# Calculated density of states near the Fermi level and maximum atomic spin moment for point defects in crystals that contain selenium

This table lists the density of states near the Fermi level and maximum atomic spin moment of 9 point defects in crystals that contain selenium, calculated with rev-vdW-DF2 in VASP 6.6.1.

```
crystal,crystal structure,defect,DOS within 0.4 eV of the Fermi level (states/eV per atom),max. spin moment of an atom (μB)
PtSe2,CdI2 type,"Fe-doped, cell of 27 atoms",0.35,0.6
Pt2TeSe3,P3m1,25% Fe,0.64,1.9
Bi2Se,P-3m1,4.17% Fe,0.54,2.5
CrTeSe,P3m1,"Te vacancy, cell of 26 atoms",0.52,2.6
VSbSe4,P-6m2,"Sn-doped, +2% biaxial strain in the (0001) plane, cell of 24 atoms",0.60,1.1
Ti2TaMoSe8,Pmm2,"Mn-doped, cell of 24 atoms",0.46,2.6
NbMoSe4,P-6m2,"Fe-doped, cell of 24 atoms",0.55,1.4
VMoSe2S2,P-6m2,"Se-on-Mo antisite, cell of 24 atoms",0.58,0.6
ZrVSe2S2,P-3m1,"P-doped, cell of 24 atoms",0.47,1.1
```

Pt2TeSe3 with 25% Fe shows the highest density of states near the Fermi level in the set, 0.64 states/eV per atom, while Fe-doped PtSe2 shows the lowest, 0.35 states/eV per atom. The values of the maximum atomic spin moment and of the density of states near the Fermi level appear unrelated across these crystals.